### Volume per atom and band gap across crystals of 5 elements

I ran 12 crystals of 5 elements through SIESTA at the PBE+U level. The table gives their volume per atom and band gap. I didn't calculate the mean atomic mass. It's taken from the formula of each crystal.

```
crystal,structure,mean atomic mass (u),volume per atom (Å³),band gap (eV)
ZrHfTiPb3O9,P3m1,72,14.175,2.8
BaSrSnPbO6,P3m1,65,18.636,1.4
BaSrHfTiO6,Pmmm,55,13.686,2.6
CuPb2H4Br2O4,P4mm,54,16.293,1.5
BaSrMnSnO6,P3m1,49,15.265,2.1
BaSrVSnO6,P3m1,49,15.514,1.8
BaSrTiSnO6,I-4,49,13.629,2.5
CuPb2H4Cl2O4,P4mm,47,15.135,1.6
BaSrZrTiO6,F-43m,46,13.825,2.5
BaSrZrTiO6,Pmmm,46,13.898,2.5
NaLi3VInO6,P1,25,12.899,2.8
Ca2ZnCoSi4O12,C2,25,11.412,3.0
```

Ca2ZnCoSi4O12 has the largest band gap, at 3.0 eV. BaSrSnPbO6 has the smallest, at 1.4 eV. Crystals with a larger volume per atom mostly have a smaller band gap. It's a tendency, not a rule. ZrHfTiPb3O9 and BaSrTiSnO6 go against this. ZrHfTiPb3O9 has the larger volume per atom of the two (14.175 Å³ against 13.629 Å³), but its band gap is larger: 2.8 eV against 2.5 eV. Of these crystals, 4 contain lead. Their mean band gap is 1.8 eV, against 2.5 eV for the rest.